# Sheets that contain bismuth: ionisation energy and band gap

Below you'll find 6 sheets that contain bismuth with their ionisation energy and band gap. These are calculated values. The method was PBE0@PBE, run in GPAW. Before these calculations, the structures were relaxed with r2SCAN.

```
crystal,ionisation energy (eV),band gap (eV)
BiBrO,8.32,4.1
BiSbBr2O2,7.70,3.3
BaBi2Te4,6.40,2.2
Bi2Te3,5.92,2.1
Pb3BiSb5Te12,5.71,1.8
Sn3BiSb5Te12,5.38,1.5
```

Ranking by band gap gives the same sequence as ranking by ionisation energy, all the way through. The ionisation energy ranges from 5.38 eV for Sn3BiSb5Te12 to 8.32 eV for BiBrO.